We calculated the volume per atom, formation energy, minimum direct gap and density of 9 crystals of space group P-6m2 with rev-vdW-DF2, using VASP, and collected the results in the table below.

```json
[
  {"crystal": "W3MoTe2Se6", "volume per atom (Å³)": 21.71, "formation energy (eV/atom)": -0.437, "minimum direct gap (eV)": 0.57, "density (g/cm³)": 8.774},
  {"crystal": "CrWS4", "volume per atom (Å³)": 17.03, "formation energy (eV/atom)": -0.887, "minimum direct gap (eV)": 0.51, "density (g/cm³)": 5.916},
  {"crystal": "ZnPbSe2", "volume per atom (Å³)": 31.12, "formation energy (eV/atom)": -0.370, "minimum direct gap (eV)": 0.22, "density (g/cm³)": 5.743},
  {"crystal": "Ga2AsBr", "volume per atom (Å³)": 31.39, "formation energy (eV/atom)": -0.249, "minimum direct gap (eV)": 0.24, "density (g/cm³)": 3.891},
  {"crystal": "BAs", "volume per atom (Å³)": 18.31, "formation energy (eV/atom)": 0.422, "minimum direct gap (eV)": 0.67, "density (g/cm³)": 3.888},
  {"crystal": "GaP", "volume per atom (Å³)": 23.30, "formation energy (eV/atom)": 0.041, "minimum direct gap (eV)": 0.79, "density (g/cm³)": 3.588},
  {"crystal": "Ge3SnCl8", "volume per atom (Å³)": 28.52, "formation energy (eV/atom)": -0.834, "minimum direct gap (eV)": 2.27, "density (g/cm³)": 3.009},
  {"crystal": "GaBP2", "volume per atom (Å³)": 20.44, "formation energy (eV/atom)": 0.464, "minimum direct gap (eV)": 0.97, "density (g/cm³)": 2.894},
  {"crystal": "AlB2N3", "volume per atom (Å³)": 10.67, "formation energy (eV/atom)": -0.600, "minimum direct gap (eV)": 2.80, "density (g/cm³)": 2.350}
]
```

Ordering the crystals by rising minimum direct gap puts them roughly in order of falling density. W3MoTe2Se6 and ZnPbSe2 are an exception. W3MoTe2Se6 has a larger minimum direct gap than ZnPbSe2 (0.57 eV and 0.22 eV), but a higher density (8.774 g/cm³ and 5.743 g/cm³).

Of all entries, W3MoTe2Se6 has the highest density (8.774 g/cm³) and AlB2N3 the lowest density (2.350 g/cm³). The 3 crystals that contain boron have a mean density of 3.044 g/cm³, the rest one of 5.154 g/cm³.